### Calculated band gap and effective electron mass for crystals of space group R32

We ran r2SCAN calculations in VASP on 7 crystals of space group R32, and what you see in the table are the resulting band gap and effective electron mass. Before these calculations, the crystal structures had already been relaxed with PBEsol.

| crystal | band gap (eV) | electron mass (mₑ) |
|---|---|---|
| MgSnO3 | 3.0 | 0.29 |
| MgSiO3 | 5.9 | 0.39 |
| Sc2ZrPbO6 | 2.8 | 0.76 |
| SrY2TiO6 | 2.5 | 1.17 |
| LuYAl2O6 | 6.0 | 1.22 |
| SrTiAl2O6 | 2.1 | 1.52 |
| ScAlO3 | 5.0 | 1.94 |

For band gap, the two ends are LuYAl2O6 at 6.0 eV and SrTiAl2O6 at 2.1 eV. So here the band gap doesn't follow the effective electron mass in any obvious way. It is worth keeping in mind that some of these crystals exist only on paper. The calculations say nothing about whether each one can actually be made.